## Calculated density of states near the Fermi level, change in volume per atom and distance to the site's neighbours for point defects in crystals that contain boron

This table gives computed density of states near the Fermi level, change in volume per atom and distance to the site's neighbours for 11 point defects in crystals that contain boron. The calculations used GFN1-xTB as implemented in tblite 0.8.0.

```
crystal,crystal structure,defect,DOS within 0.4 eV of the Fermi level (states/eV per atom),change in volume (%),mean distance to neighbours (Å)
B3AsN2,P3m1,"S-doped, cell of 24 atoms",0.13,0.006,1.9694
B5As2N3,R3m,25% Sn,0.15,1.647,2.3833
B2AsN,Pm,16.7% Si,0.15,29.285,2.5088
B4PN3,Pmm2,"Te-doped, cell of 32 atoms",0.12,4.315,2.1084
B4AsPN2,P1,25% C,0.09,0.742,1.5368
B5PN4,R3m,8.33% C,0.03,0.102,1.6043
B7P3N4,R3m,25% C,0.10,0.828,1.6690
B2PN,P3m1,"Te-doped, cell of 48 atoms",0.09,2.971,2.1369
B4AsN3,P3m1,16.7% C,0.04,6.400,1.6071
B7PN6,I-4m2,7.14% Ge,0.09,8.005,1.9790
B3PN2,P3m1,25% O,0.08,1.790,1.7979
```

Crystals with a higher density of states near the Fermi level tend to have a larger distance to the site's neighbours. The trend is not strict. Compare S-doped B3AsN2 with Te-doped B2PN. The density of states near the Fermi level is higher for S-doped B3AsN2 (0.13 states/eV per atom against 0.09 states/eV per atom). The distance to the site's neighbours is smaller for S-doped B3AsN2 (1.9694 Å against 2.1369 Å).